## Calculated basal-plane Drude plasma energy, product of resistivity and mean free path and degree of spin polarisation near the Fermi level for crystals of space group I4mm

VASP was used to calculate basal-plane Drude plasma energy, product of resistivity and mean free path and degree of spin polarisation near the Fermi level at the PBEsol level for 6 crystals of space group I4mm, and the table reports the values obtained.

| crystal | basal-plane Drude plasma energy (eV) | resistivity × mean free path (×10⁻¹⁶ Ω m²) | degree of spin polarisation (%) |
|---|---|---|---|
| CoIrRu | 7.75 | 4.6 | 2 |
| TiAlRu | 3.06 | 13.4 | 3 |
| ZrHfVN3 | 6.95 | 8.5 | 28 |
| Hf2VCN2 | 5.73 | 9.2 | 19 |
| ZrHfCrN3 | 7.01 | 9.7 | 6 |
| CoRhRu | 7.50 | 4.8 | 1 |

Crystals with a larger product of resistivity and mean free path mostly have a lower basal-plane Drude plasma energy. ZrHfCrN3 and ZrHfVN3 deviate from this tendency. ZrHfCrN3 has the larger product of resistivity and mean free path of the two (9.7 ×10⁻¹⁶ Ω m² against 8.5 ×10⁻¹⁶ Ω m²), yet its basal-plane Drude plasma energy is higher than that of ZrHfVN3 (7.01 eV against 6.95 eV).